Listed below are the calculated elastic constant C44, elastic constant C33, minimum optical phonon frequency and shear modulus of 10 crystals that contain tungsten. All values come from PET-OMat-S+D3(BJ) calculations carried out in UPET 0.3.1.

| crystal | C44 (GPa) | C33 (GPa) | min. optical phonon at Γ (cm⁻¹) | shear modulus (GPa) |
|---|---|---|---|---|
| V2WMoO10 (P-4) | 29.2 | 34.26 | 97.0 | 34 |
| W2Mo2Te3Se5 (P3m1) | 18.7 | 66.98 | 14.8 | 34 |
| Li2WSnO6 (R3) | 88.8 | 250.02 | 158.7 | 84 |
| Li2TiWO6 (R3) | 76.2 | 258.34 | 163.6 | 80 |
| WMoTe2Se2 (P-6m2) | 19.9 | 68.74 | 25.5 | 35 |
| Li2ZrWO6 (R3) | 83.2 | 234.50 | 152.2 | 77 |
| WMo3Se2S6 (P-6m2) | 15.2 | 62.08 | 17.7 | 38 |
| WMoO4 (P-6m2) | 9.2 | 111.52 | 22.2 | 62 |
| WMoTe2S2 (P-6m2) | 21.1 | 76.62 | 30.6 | 39 |
| WS2 (P6_3/mmc) | 13.3 | 60.11 | 22.7 | 39 |

The minimum optical phonon frequency is highest for Li2TiWO6, at 163.6 cm⁻¹, and lowest for W2Mo2Te3Se5, at 14.8 cm⁻¹. In most cases, the crystals with a higher minimum optical phonon frequency are also those with a higher elastic constant C44. The tendency does not hold for every pair. For WMoO4, the minimum optical phonon frequency is higher than for W2Mo2Te3Se5 (22.2 cm⁻¹ and 14.8 cm⁻¹), but the elastic constant C44 is lower (9.2 GPa and 18.7 GPa). The 3 crystals that contain lithium have a mean minimum optical phonon frequency of 158.2 cm⁻¹, while the others have a mean of 32.9 cm⁻¹.